Calculated mean nearest-neighbour distance, formation energy and elastic constant C12 of crystals that contain carbon

Here we have calculated the mean nearest-neighbour distance, formation energy and elastic constant C12 for 7 crystals that contain carbon, using SevenNet-l3i5 as the method and SevenNet as the program, and collected the results in a table. The mean atomic mass is listed only for comparison, since it can be found from the formula without any calculation.

```
crystal	structure	mean atomic mass (u)	mean nearest-neighbour distance (Å)	formation energy (eV/atom)	C12 (GPa)
Ge7C	P-43m	65.05	2.236	0.2768	51.74
LiAuB2C2	P-3m1	41.59	1.885	-0.0768	198.27
TaMoAsC	P3m1	90.96	2.306	-0.1805	149.62
Y6Al2C	Fm-3m	66.60	2.617	-0.3725	46.70
Ta3Mo3C2N	P3	96.53	2.134	-0.4374	194.08
HfNb2C3	P-3m1	66.72	2.270	-0.7113	151.10
Hf5CN4	R-3m	96.05	2.264	-1.6656	173.76
```

The mean nearest-neighbour distance and the elastic constant C12 generally move in opposite directions here: where the mean nearest-neighbour distance is larger, the elastic constant C12 is usually lower. The comparison of HfNb2C3 with Ge7C goes against the trend. Although HfNb2C3 has the larger mean nearest-neighbour distance of the two, 2.270 Å rather than 2.236 Å, its elastic constant C12 is higher: 151.10 GPa against 51.74 GPa. If we sort the table by elastic constant C12, LiAuB2C2 comes out on top with 198.27 GPa, and Y6Al2C sits at the bottom with 46.70 GPa. Ge7C and Hf5CN4 are close in mean nearest-neighbour distance, at 2.236 Å and 2.264 Å, but they differ clearly in elastic constant C12, which is 51.74 GPa for Ge7C and 173.76 GPa for Hf5CN4.